Calculated Debye temperature, density and Young's modulus of crystals of three elements

The following table contains 9 crystals of three elements. For each, the Debye temperature, density and Young's modulus were computed with PET-OMAD-S in UPET 0.3.1.

```
crystal,structure,elastic Debye temperature (K),density (g/cm³),Young's modulus (GPa)
BaSrAl8,Cmmm,294.1,3.275,53
TiTaRu2,Heusler,343.5,12.055,207
NaMgSb,P4/nmm,231.9,3.471,39
Nb2AsP,Pmm2,440.2,7.386,215
Sn2AsP,P4/mmm,281.0,6.437,94
Al2AsP,P2_1/m,395.1,2.967,86
Al3GaSb4,I-42m,270.0,4.567,72
CaNbO3,cubic perovskite,520.2,4.753,168
Ti3CN2,C2/c,913.4,5.370,452
```

The density ranges from 2.967 g/cm³ for Al2AsP to 12.055 g/cm³ for TiTaRu2. As a rule, the crystals whose Young's modulus is higher are also those whose density is higher. The tendency is not without exceptions. One departure from the trend concerns Al2AsP and NaMgSb. With a Young's modulus of 86 GPa, Al2AsP lies above NaMgSb at 39 GPa, but its density, 2.967 g/cm³, is lower than that of NaMgSb, 3.471 g/cm³. The comparison of Ti3CN2 with TiTaRu2 gives a further counterexample. Here Ti3CN2 has the higher Young's modulus (452 GPa versus 207 GPa), and its density, at 5.370 g/cm³, is nevertheless lower than the value of 12.055 g/cm³ for TiTaRu2. Among the crystals in the table, 3 contain aluminium. Their mean density is 3.603 g/cm³, while that of the rest is 6.579 g/cm³.